This memo covers 10 sheets that contain fluorine. Their band gap and ionisation energy come from rev-vdW-DF2 calculations run in VASP 6.6.1 and are given in the table that follows.

```
crystal	form	band gap (eV)	ionisation energy (eV)
BaSn2PbF8	2 layers	3.911	6.1
SnF4	2 layers	3.519	10.9
ZrSnF6	single layer	4.878	7.1
BaSnF4	single layer	3.990	5.8
TlF	4 layers	3.000	5.8
TlGeF3	2 layers	3.444	6.1
PbIF	single layer	2.257	6.7
PbBrF	single layer	2.976	7.3
WO2F2	single layer	2.397	9.0
SrBiS2F	single layer	0.880	5.4
```

The ionisation energy spans a range from 5.4 eV for SrBiS2F up to 10.9 eV for SnF4. The ionisation energy and the band gap of these crystals do not follow each other in any clear way.